Density, minimum direct gap, minimum optical phonon frequency and maximum zone-centre phonon frequency without LO shift of crystals of space group Cm

For 9 crystals of space group Cm we calculated the density, minimum direct gap, minimum optical phonon frequency and maximum zone-centre phonon frequency without LO shift with PBEsol, using the unnamed plane-wave code, and the results are collected in the following table.

```
crystal	density (g/cm³)	minimum direct gap (eV)	min. optical phonon at Γ (cm⁻¹)	max. phonon at Γ, no LO shift (cm⁻¹)
AlGaIn2N4	6.1	0.73	91.6	684.5
HfTiO4	6.1	3.26	48.4	868.8
Ga5InP6	4.3	1.35	70.8	385.2
Al7AsP6	2.6	1.66	84.8	436.6
MgZnCdO3	5.3	0.82	86.2	532.0
ScAl2InO6	4.8	3.24	93.1	782.3
ZrTi2Pb3O9	8.0	2.54	29.4	799.5
Ga3SbN4	6.3	1.20	76.7	698.7
MgCu2SiSe3S	4.5	0.99	57.3	457.3
```

Crystals with a higher density mostly have a higher maximum zone-centre phonon frequency without LO shift as well. AlGaIn2N4 and ScAl2InO6 go against this. Although AlGaIn2N4 has the higher density of the two, 6.1 g/cm³ against 4.8 g/cm³, its maximum zone-centre phonon frequency without LO shift is lower, 684.5 cm⁻¹ against 782.3 cm⁻¹. ZrTi2Pb3O9 has the highest density here, 8.0 g/cm³, while Al7AsP6 has the lowest density, 2.6 g/cm³.